# Crystals that contain oxygen: density and net spin moment per atom

I calculated the density and net spin moment per atom of 9 crystals that contain oxygen with r2SCAN, using VASP, and collected the results in the table below.

| crystal | structure | density (g/cm³) | net moment per atom (μB) |
|---|---|---|---|
| LaCrO3 | R-3c | 6.8 | 0.0 |
| BaSrRu2O6 | P4/mmm | 6.9 | 0.4 |
| FePbO2 | P4/mmm | 8.7 | 0.9 |
| Nb3VO8 | Cmmm | 5.5 | 0.3 |
| LaTiAl2O6 | Imm2 | 5.5 | 0.1 |
| Ba2FePbO6 | Fm-3m | 7.6 | 0.4 |
| VO2 | rutile | 4.7 | 0.3 |
| Ba2ScRuO6 | Fm-3m | 6.3 | 0.3 |
| EuTiO3 | I4/mcm | 7.0 | 1.4 |

I find the highest density for FePbO2 (8.7 g/cm³) and the lowest density for VO2 (4.7 g/cm³). On the whole, a larger net spin moment per atom goes with a higher density in this table. VO2 has a larger net spin moment per atom than LaCrO3 (0.3 μB against 0.0 μB), yet its density is lower (4.7 g/cm³ against 6.8 g/cm³).